### Computed transverse speed of sound, elastic constant C11 and volume per atom for a set of crystals that contain sulfur

Listed below are 8 crystals that contain sulfur and their transverse speed of sound, elastic constant C11 and volume per atom, each computed in SIESTA with LDA.

```
crystal          transverse speed of sound (km/s)  C11 (GPa)  volume per atom (Å³)
Mg2SeS (P3m1)                                 2.4         79                  24.1
NbS (NiAs type)                               4.0        289                  15.0
LiInS2 (P3m1)                                 2.1         74                  21.8
BaSnSO6 (F-43m)                               4.1        297                  12.2
Cd3TeS2 (P3m1)                                1.6         89                  26.4
Cd2SeS (P-4m2)                                1.7         93                  25.7
ZnCdHgS3 (P3m1)                               1.6        103                  22.1
Hg2TeS (P3m1)                                 1.2         71                  29.0
```

Of the crystals listed, BaSnSO6 has the highest elastic constant C11, 297 GPa, and Hg2TeS has the lowest elastic constant C11, 71 GPa. An inverse relation between elastic constant C11 and volume per atom is observed: a higher elastic constant C11 mostly goes with a smaller volume per atom. This does not hold for Cd2SeS compared with LiInS2. With a higher elastic constant C11, 93 GPa versus 74 GPa, Cd2SeS nonetheless has a larger volume per atom, 25.7 Å³ versus 21.8 Å³.